Minimum direct gaps were calculated for 8 crystals that contain arsenic with LDA in VASP 6.6.1 and are collected below. Before the runs, all structures had been relaxed with r2SCAN+D3(BJ). Mean atomic mass is not a calculated result. It follows from the formula.

```
crystal,structure,mean atomic mass (u),minimum direct gap (eV)
As2S3,P2_1/c,49.20,1.98
AsS2,C2/m,46.35,1.23
Hg3AsSe3SI,P6_3mc,119.17,1.16
AlGa2BAs4,Pmm2,59.62,1.01
As2H2C9S2Cl2,P-1,23.23,0.86
AlB3AsN3,Pmm2,22.04,0.79
B2AsN,Amm2,27.64,0.68
As2Se3,C2/m,77.35,0.59
```

In this set, minimum direct gap does not follow mean atomic mass in any clear way. As2S3 has the largest minimum direct gap in the table, 1.98 eV. As2Se3 has the smallest, 0.59 eV.